Density of states at the Fermi level and Poisson's ratio of crystals that contain molybdenum

This table collects density of states at the Fermi level and Poisson's ratio for 8 crystals that contain molybdenum, each calculated with PBE in VASP.

```
crystal            DOS at the Fermi level (states/eV per atom)  Poisson's ratio
NbNiMo2 (Heusler)                                         1.70           0.4060
TiMo (Cmmm)                                               1.21           0.3864
TiNbMo2 (Heusler)                                         1.20           0.3989
TaMo (Cmmm)                                               0.71           0.3452
NbMo (Cmmm)                                               0.61           0.3453
MoN (WC type)                                             0.55           0.2895
WMoN2 (Pmm2)                                              0.54           0.3324
HfMoN2 (P-3m1)                                            0.25           0.2278
```

Crystals with a higher Poisson's ratio mostly have a higher density of states at the Fermi level as well. TiNbMo2 and TiMo go against this: TiNbMo2 has the higher Poisson's ratio of the two (0.3989 against 0.3864), yet its density of states at the Fermi level is lower, 1.20 states/eV per atom against 1.21 states/eV per atom. The 3 crystals that contain nitrogen have a mean Poisson's ratio of 0.2832, the others one of 0.3764. The Poisson's ratio is highest for NbNiMo2 and lowest for HfMoN2, at 0.4060 and 0.2278 respectively.